Point defects in crystals that contain oxygen and their maximum atomic spin moment and gap between filled and empty levels

So far, 11 point defects in crystals that contain oxygen have been calculated with PBEsol in SIESTA 5.4.2, and their maximum atomic spin moment and gap between filled and empty levels are listed in the table. All structures come from an earlier relaxation with r2SCAN.

```
crystal      crystal structure                                      defect  max. spin moment of an atom (μB)  gap between filled and empty levels (eV)
Na2TaNbO6                   C2  Na vacancy (site 2 of 2), cell of 29 atoms                              0.14                                     0.000
MgZnO2                    C2/m  Zn vacancy (site 1 of 2), cell of 23 atoms                              0.22                                     0.000
LuScAl2O6                P-3m1                  Cl-doped, cell of 30 atoms                              0.23                                     0.000
CaLi2SiO4                I-42m         Ca-on-Li antisite, cell of 32 atoms                              0.28                                     0.000
MgScGaO4                   R3m                  Au-doped, cell of 28 atoms                              0.43                                     0.038
LiV2O5                    Pnma                  Ti-doped, cell of 32 atoms                              0.82                                     0.155
ZrHfSi2O8                P-4m2                                     12.5% N                              0.80                                     0.181
NbAlO4                    C2/m                                      25% Sn                              0.71                                     0.192
HfO2                    P2_1/c                                     6.25% N                              0.55                                     0.352
Ba3SrMo4O16                 P1                   N-doped, cell of 48 atoms                              0.66                                     0.477
WSnO4                    P2_13                  Al-doped, cell of 24 atoms                              0.65                                     1.282
```

Looking across the table, gap between filled and empty levels and maximum atomic spin moment tend to rise together, although the trend is not strict. The trend does not hold for Al-doped WSnO4 and Ti-doped LiV2O5. Although Al-doped WSnO4 has the larger gap between filled and empty levels (1.282 eV against 0.155 eV), its maximum atomic spin moment is smaller: 0.65 μB against 0.82 μB.